We take 7 crystals of space group R-3 that contain tin and compare their density, volume per atom and band gap, calculated with r2SCAN using VASP 6.6.1. The formula alone gives the mean atomic mass. It does not depend on the calculations.

<table>
<tr><th>crystal</th><th>density (g/cm³)</th><th>mean atomic mass (u)</th><th>volume per atom (Å³)</th><th>band gap (eV)</th></tr>
<tr><td>Sn</td><td>6.3</td><td>118.7</td><td>31.5</td><td>0.00</td></tr>
<tr><td>MnSnO3</td><td>6.1</td><td>44.3</td><td>12.1</td><td>0.96</td></tr>
<tr><td>ZnSnO3</td><td>6.7</td><td>46.4</td><td>11.5</td><td>2.16</td></tr>
<tr><td>RbSn2As3O12</td><td>4.6</td><td>41.1</td><td>14.7</td><td>3.37</td></tr>
<tr><td>BaSnB2O6</td><td>4.8</td><td>37.4</td><td>13.0</td><td>4.53</td></tr>
<tr><td>MgSnB2O6</td><td>4.5</td><td>26.1</td><td>9.6</td><td>4.67</td></tr>
<tr><td>CaSnB2O6</td><td>4.1</td><td>27.6</td><td>11.1</td><td>4.71</td></tr>
</table>

The largest volume per atom belongs to Sn, at 31.5 Å³, and the smallest volume per atom to MgSnB2O6, at 9.6 Å³. Crystals with a larger band gap tend to have a smaller volume per atom, though not in every case. The trend fails for RbSn2As3O12 and MnSnO3. RbSn2As3O12 leads in band gap, 3.37 eV to 0.96 eV, and yet its volume per atom of 14.7 Å³ is larger than the 12.1 Å³ of MnSnO3.